### Point defects in crystals that contain titanium: defect formation energy and maximum shift of a host atom

For 10 point defects in crystals that contain titanium, the defect formation energy and maximum shift of a host atom given below were calculated with PBE using Quantum ESPRESSO 7.5.

```
crystal	crystal structure	defect	defect formation energy (eV)	max. shift of a host atom (Å)
Ti2P	P-62m	P vacancy (site 2 of 2), cell of 26 atoms	3.8	0.2
Ti4AlInC2	P-6m2	In interstitial, cell of 33 atoms	2.0	1.0
TiIrO4	Cmmm	O vacancy (next to 2 Ir and 1 Ti), cell of 23 atoms	3.5	0.1
TiPtGe	half-Heusler	Pt-on-Ti antisite, cell of 24 atoms	3.8	0.0
ZrTiH2	P-4m2	H vacancy (next to 4 Ti), cell of 31 atoms	0.9	0.1
ZrTi3O8	Pm	Zr interstitial, cell of 25 atoms	1.0	0.5
Ti2Cd	I4/mmm	Cd vacancy, cell of 26 atoms	1.2	0.1
TiSiC2	P3m1	C vacancy (site 8 of 8), cell of 47 atoms	1.2	0.1
BaTiO3	Amm2	O vacancy (next to 1 Ti), cell of 29 atoms	5.3	0.3
HfTiO4	P-42_1m	Ti-on-Hf antisite, cell of 24 atoms	1.5	0.2
```

Here defect formation energy gives no clear indication of maximum shift of a host atom.